**Calculated density and volume per atom of crystals that contain yttrium**

The table lists the density and volume per atom of 7 crystals that contain yttrium, calculated with PET-OMAD-S in UPET. Mean atomic masses follow from the composition and are not outputs of the calculations.

| crystal | density (g/cm³) | volume per atom (Å³) | mean atomic mass (u) |
|---|---|---|---|
| Y4Cu3Ir (Im-3m) | 7.75 | 19.8 | 92.31 |
| LaYN2 (P4/mmm) | 6.48 | 16.4 | 63.96 |
| YInN2 (P2_1/m) | 7.14 | 13.5 | 57.94 |
| YGaN2 (P3m1) | 5.30 | 14.6 | 46.66 |
| NaYZnN2 (I4mm) | 4.58 | 14.9 | 41.06 |
| YSc2InO6 (R3) | 5.21 | 12.4 | 38.96 |
| YB12 (Fm-3m) | 3.50 | 8.0 | 16.82 |

Crystals with a higher density tend to have a higher mean atomic mass as well. YInN2 departs from this trend: its density of 7.14 g/cm³ exceeds the 6.48 g/cm³ of LaYN2, yet its mean atomic mass of 57.94 u is lower than the 63.96 u of LaYN2. Although the atoms of LaYN2 are heavier than those of YInN2, each takes up more volume (16.4 Å³ against 13.5 Å³), and this accounts for the lower density of LaYN2. At the extremes of density lie Y4Cu3Ir, with 7.75 g/cm³, and YB12, with 3.50 g/cm³.